For 18 crystals that contain arsenic, the table gives the formation energy, Debye temperature and minimum optical phonon frequency obtained from PBE calculations in VASP 6.6.1.

\begin{tabular}{lrrrr}
\hline
crystal & structure & formation energy (eV/atom) & elastic Debye temperature (K) & min. optical phonon at Γ (cm⁻¹) \\
\hline
Al8AsP7 & Cm & -0.6101 & 515.6 & 94.25 \\
Al4AsP3 & R3m & -0.5878 & 490.5 & 70.16 \\
Al4AsP3 & Amm2 & -0.5890 & 490.5 & 86.91 \\
Al3AsP2 & Imm2 & -0.5791 & 475.4 & 110.97 \\
Al4GaAs2P3 & Imm2 & -0.5317 & 441.8 & 81.89 \\
TaNbAsP & Pc & -0.7838 & 435.3 & 115.06 \\
CaMg2As2 & P-3m1 & -0.9462 & 375.4 & 107.12 \\
Ga3As2P & I-4m2 & -0.3626 & 354.0 & 71.89 \\
AlGa2As3 & P3m1 & -0.3941 & 341.9 & 56.31 \\
AlGa2As3 & I-4m2 & -0.3932 & 341.5 & 72.77 \\
Ni2SbAs & P-6m2 & -0.2518 & 296.7 & 113.34 \\
Al2GaSb2As & Pm & -0.2296 & 293.4 & 47.12 \\
AlInAs2 & R3m & -0.3378 & 291.4 & 56.07 \\
Ca3GeAs & Pm-3m & -0.5155 & 273.2 & -26.12 \\
Al2BiAs & P-4m2 & -0.1527 & 262.2 & 64.28 \\
NaCuAs & P6\_3/mmc & -0.2159 & 257.1 & 35.60 \\
AlIn2SbAs2 & I-4m2 & -0.2323 & 243.0 & 40.98 \\
Mg2AsI & R3m & -0.6496 & 163.7 & 41.90 \\
\hline
\end{tabular}

Among these crystals, Al8AsP7 has the highest Debye temperature, at 515.6 K, while Mg2AsI has the lowest, at 163.7 K. Taken over the whole table, a higher minimum optical phonon frequency is mostly found together with a higher Debye temperature. An exception is Al4AsP3 (R3m) against Ni2SbAs: Al4AsP3 (R3m) has the higher Debye temperature of the two (490.5 K against 296.7 K), yet its minimum optical phonon frequency of 70.16 cm⁻¹ is lower than that of Ni2SbAs (113.34 cm⁻¹). Averaged over the 7 crystals that contain phosphorus, the Debye temperature comes to 457.6 K. For the others the mean is 285.4 K. Although the Debye temperature of Ni2SbAs (296.7 K) is close to that of Al2GaSb2As (293.4 K), the minimum optical phonon frequencies are clearly apart, 113.34 cm⁻¹ and 47.12 cm⁻¹. For reading the table: a negative phonon frequency represents an imaginary one. The presence of such a frequency means the structure is not stable in this form.